Crystals that contain tellurium: volume per atom and effective hole mass

This table summarizes calculated values of volume per atom and effective hole mass for 12 crystals that contain tellurium. Each value comes from SCAN, as implemented in VASP. These results do not establish that each crystal can actually be made. Some of the structures considered exist only on paper.

| crystal | structure | volume per atom (Å³) | hole mass (mₑ) |
|---|---|---|---|
| GaInHgTe4 | I-4 | 33.38 | 0.2 |
| Na2TeO3 | P-3 | 14.79 | 2.7 |
| ScAuTe2 | R-3m | 32.34 | 0.2 |
| Pb4Te3Se | P3m1 | 41.13 | 0.6 |
| PbTe | rock salt | 34.32 | 0.1 |
| NaMgCuTe2 | P-4m2 | 27.45 | 0.4 |
| Cd4TeSe2S | Pm | 29.17 | 0.2 |
| K3SbTe4 | I-43m | 38.66 | 0.9 |
| Ca2TeSe | P4/mmm | 29.49 | 0.4 |
| Al2CuAgTe4 | I-42m | 28.49 | 0.3 |
| Ca2TeS | P4/mmm | 27.97 | 0.4 |
| Mg2BeCd2HgTe6 | Pm | 31.98 | 0.3 |

Knowing the effective hole mass of a crystal in this set says little about its volume per atom.